The table below lists the formation energy, maximum atomic spin moment and mean nearest-neighbour distance of 11 crystals that contain nickel, calculated with PBEsol in VASP 6.6.1.

<table>
<tr><th>crystal</th><th>structure</th><th>formation energy (eV/atom)</th><th>max. spin moment of an atom (μB)</th><th>mean nearest-neighbour distance (Å)</th></tr>
<tr><td>FeNiBi2</td><td>Cmmm</td><td>0.2352</td><td>2.40</td><td>2.7030</td></tr>
<tr><td>Co5Ni2Cu</td><td>P3m1</td><td>0.0205</td><td>1.68</td><td>2.4257</td></tr>
<tr><td>MnFe2Ni5</td><td>Pmmm</td><td>-0.0198</td><td>2.88</td><td>2.4630</td></tr>
<tr><td>MnCo2Ni4Pt</td><td>I4/mmm</td><td>-0.0264</td><td>3.21</td><td>2.5041</td></tr>
<tr><td>Mn3Ni2Pt</td><td>Pmma</td><td>-0.0299</td><td>3.60</td><td>2.5083</td></tr>
<tr><td>Fe2Co3Ni3</td><td>P4mm</td><td>-0.0374</td><td>2.67</td><td>2.4514</td></tr>
<tr><td>Mn2NiIr</td><td>C2/m</td><td>-0.0704</td><td>2.32</td><td>2.5148</td></tr>
<tr><td>Zr2CoNi3Si4</td><td>C222</td><td>-0.8897</td><td>0.54</td><td>2.3646</td></tr>
<tr><td>CdNi2O4</td><td>spinel</td><td>-0.9063</td><td>0.72</td><td>1.9772</td></tr>
<tr><td>Ta2NiO6</td><td>Cmmm</td><td>-2.3807</td><td>1.52</td><td>1.9523</td></tr>
<tr><td>Ca6Ti2CoNiO12</td><td>R32</td><td>-2.6836</td><td>2.47</td><td>2.0613</td></tr>
</table>

Of all entries, FeNiBi2 had the highest formation energy (0.2352 eV/atom) and Ca6Ti2CoNiO12 the lowest (-2.6836 eV/atom). A larger mean nearest-neighbour distance mostly went together with a higher formation energy. The trend did not hold for Mn2NiIr compared with Co5Ni2Cu. Although Mn2NiIr had the larger mean nearest-neighbour distance (2.5148 Å versus 2.4257 Å), its formation energy (-0.0704 eV/atom) was lower than that of Co5Ni2Cu (0.0205 eV/atom). A pair with almost equal mean nearest-neighbour distance but distinct formation energy was CdNi2O4 and Ta2NiO6: 1.9772 Å and 1.9523 Å, against -0.9063 eV/atom and -2.3807 eV/atom. The 3 crystals that contain oxygen had a mean formation energy of -1.9902 eV/atom, the others one of -0.1022 eV/atom.